The table below gives the outward shift of the neighbours and maximum shift of a host atom of 8 point defects in crystals that contain lead, which I calculated with MACE-MPA-0 in MACE 0.3.16.

| crystal | crystal structure | defect | mean outward shift of neighbours (Å) | max. shift of a host atom (Å) |
|---|---|---|---|---|
| SnPbTe2 | C2/m | Sn-on-Pb antisite, cell of 32 atoms | 0.0 | 0.0 |
| Ru4SiPb3 | R3 | Si vacancy, cell of 31 atoms | 0.1 | 0.3 |
| CdPbAs2 | I-42d | As vacancy, cell of 31 atoms | 0.1 | 0.6 |
| Y2Pd2Pb | P4/mbm | Pb vacancy, cell of 29 atoms | 0.0 | 0.1 |
| TiNbPb2O6 | P4/mmm | O vacancy (next to 2 Nb), cell of 29 atoms | 0.0 | 0.3 |
| GePbC2 | P3m1 | Ge vacancy (site 2 of 2), cell of 31 atoms | 0.8 | 1.0 |
| SnPbO3 | R3c | Sn-on-Pb antisite, cell of 30 atoms | -0.1 | 0.1 |
| Sc2SnPbO6 | R3 | Sc vacancy (site 1 of 2), cell of 29 atoms | 0.2 | 0.5 |

At the top end of maximum shift of a host atom is the Ge vacancy in GePbC2 with 1.0 Å. At the bottom end is the Sn-on-Pb antisite in SnPbTe2 with 0.0 Å. Crystals with a larger outward shift of the neighbours mostly have a larger maximum shift of a host atom as well. The tendency does not hold for the Sn-on-Pb antisite in SnPbTe2 and the Sn-on-Pb antisite in SnPbO3. Although the Sn-on-Pb antisite in SnPbTe2 has the larger outward shift of the neighbours, 0.0 Å compared with -0.1 Å, its maximum shift of a host atom of 0.0 Å is smaller than the 0.1 Å of the Sn-on-Pb antisite in SnPbO3.